Listed here are 7 crystals of space group Pnma together with their band gap and effective electron mass. The calculations used LDA as implemented in GPAW. Geometries come from a prior relaxation with rev-vdW-DF2.

| crystal | band gap (eV) | electron mass (mₑ) |
|---|---|---|
| P2S3 | 0.64 | 0.3 |
| MgGeO2 | 1.20 | 0.6 |
| PbBr2 | 2.25 | 0.4 |
| SnCl2 | 2.92 | 0.8 |
| GeF2 | 3.98 | 1.0 |
| BePbF4 | 4.93 | 0.8 |
| BeGeF4 | 5.11 | 1.0 |

For the 3 entries that contain fluorine, the mean effective electron mass comes to 0.9 mₑ, while the rest come to 0.5 mₑ. On the whole, effective electron mass follows band gap: where the band gap is larger, the effective electron mass tends to be larger. Compare PbBr2 with MgGeO2. PbBr2 has the larger band gap, 2.25 eV against 1.20 eV, and still its effective electron mass of 0.4 mₑ is smaller than the 0.6 mₑ of MgGeO2.